## Crystals of three elements: effective electron mass, effective hole mass and minimum direct gap

I calculated the effective electron mass, effective hole mass and minimum direct gap of 10 crystals of three elements with LDA, using GPAW, and put the results in the table below. All geometries had been relaxed with r2SCAN before I ran these calculations. The mean atomic mass column comes straight from the chemical formula, not from the calculations.

| crystal | structure | electron mass (mₑ) | hole mass (mₑ) | mean atomic mass (u) | minimum direct gap (eV) |
|---|---|---|---|---|---|
| Al6As5P | Pm | 0.31 | 0.24 | 47.3 | 1.328 |
| HfGeO4 | Cmmm | 0.34 | 1.65 | 52.5 | 1.493 |
| Zn2CdS3 | Cmc2_1 | 0.14 | 0.37 | 56.6 | 1.518 |
| BaCu2O2 | I4_1/amd | 0.34 | 0.93 | 59.3 | 1.341 |
| NbBiO4 | Cmc2_1 | 0.82 | 1.45 | 61.0 | 2.584 |
| Be5CdTe6 | P31m | 0.24 | 0.32 | 76.9 | 2.297 |
| CsPbF3 | R3c | 0.94 | 0.63 | 79.4 | 3.382 |
| ZnCd3Se4 | Pm | 0.04 | 0.14 | 89.8 | 0.382 |
| SrMgTe2 | R-3m | 0.31 | 0.29 | 91.8 | 1.814 |
| CsNiI3 | P6_3/mmc | 1.41 | 2.98 | 114.5 | 0.486 |

I see a tendency for a larger effective hole mass to come with a larger effective electron mass, with a few entries that don't follow it. One case that doesn't fit is HfGeO4 compared with CsPbF3. The effective hole mass of HfGeO4 is 1.65 mₑ and that of CsPbF3 is 0.63 mₑ, but the effective electron mass of HfGeO4 (0.34 mₑ) is smaller than the 0.94 mₑ of CsPbF3. I get a mean effective electron mass of 0.14 mₑ for the 3 crystals that contain cadmium and 0.64 mₑ for all others.